# Values of effective electron mass and volume per atom for crystals of space group R-3 that contain oxygen

The table lists the effective electron mass and volume per atom of 15 crystals of space group R-3 that contain oxygen, calculated with PBEsol in Quantum ESPRESSO 7.5.

| crystal | electron mass (mₑ) | volume per atom (Å³) |
|---|---|---|
| VTlO3 | 4.0 | 24.0 |
| ScAlO3 | 3.7 | 10.0 |
| AlCoO3 | 1.7 | 8.5 |
| CsAlC2O6 | 1.5 | 13.0 |
| La2AlInO6 | 0.7 | 12.3 |
| Na2NbBiO6 | 0.5 | 12.5 |
| Mg3SeO6 | 0.5 | 10.2 |
| SnPbB2O6 | 0.5 | 12.1 |
| KSbO3 | 0.4 | 15.4 |
| ScInO3 | 0.4 | 12.1 |
| MgSnO3 | 0.3 | 11.4 |
| ScIn3O6 | 0.3 | 12.4 |
| ZnSnO3 | 0.2 | 11.4 |
| SiSn3O8 | 0.2 | 10.1 |
| CdSnO3 | 0.2 | 13.0 |

Within this set, the volume per atom gives no useful indication of the effective electron mass. ScAlO3 and Mg3SeO6 have almost the same volume per atom (10.0 Å³ and 10.2 Å³) but clearly different effective electron mass (3.7 mₑ and 0.5 mₑ).